**Mean nearest-neighbour distance and density across crystals that contain copper**

The rows hold 14 crystals that contain copper. Their mean nearest-neighbour distance and density are calculated values, obtained with PET-OMat-S in UPET 0.3.1. Mean atomic mass comes from the formula alone, not from the calculations.

| crystal | structure | mean nearest-neighbour distance (Å) | density (g/cm³) | mean atomic mass (u) |
|---|---|---|---|---|
| AlCu | WC type | 2.5884 | 5.553 | 45 |
| TiAl2CoCu2 | Amm2 | 2.4987 | 6.025 | 48 |
| Cu4SeSO2 | P2 | 2.0618 | 5.581 | 50 |
| AlNiCu2 | P2/m | 2.5023 | 7.341 | 53 |
| Co5Cu | P-62m | 2.4883 | 9.047 | 60 |
| AlInFe2Cu2 | P-6m2 | 2.4478 | 7.553 | 63 |
| CoCu4AgSn2 | R3m | 2.6047 | 9.107 | 82 |
| Cu2AgRh | P3m1 | 2.6019 | 10.026 | 84 |
| NiCu9Pt2 | Cmmm | 2.5503 | 11.371 | 85 |
| CuRh2 | I4/mmm | 2.6513 | 11.076 | 90 |
| CuRh3 | Pmmm | 2.6541 | 11.386 | 93 |
| AlCuPt | Imm2 | 2.6203 | 11.454 | 95 |
| Cu3Pb | I4/mmm | 2.7788 | 10.547 | 99 |
| CuAgIrRu | P4mm | 2.6592 | 13.249 | 116 |

Where the mean atomic mass is higher, the density is mostly higher too. Compare Cu3Pb with NiCu9Pt2. The mean atomic mass is 99 u for Cu3Pb and 85 u for NiCu9Pt2. The density is 10.547 g/cm³ and 11.371 g/cm³. So Cu3Pb has the higher mean atomic mass and yet the lower density.

The density of Cu3Pb is below that of NiCu9Pt2, though Cu3Pb has the heavier atoms. Each atom of Cu3Pb takes 15.7 Å³, against 12.4 Å³. Since density is mean atomic mass divided by volume per atom, that is the whole reason. No crystal in the table exceeds CuAgIrRu in density, at 13.249 g/cm³. None falls below AlCu, at 5.553 g/cm³. Of the crystals, 5 contain aluminium. Their mean density is 7.585 g/cm³, against 10.154 g/cm³ for the others.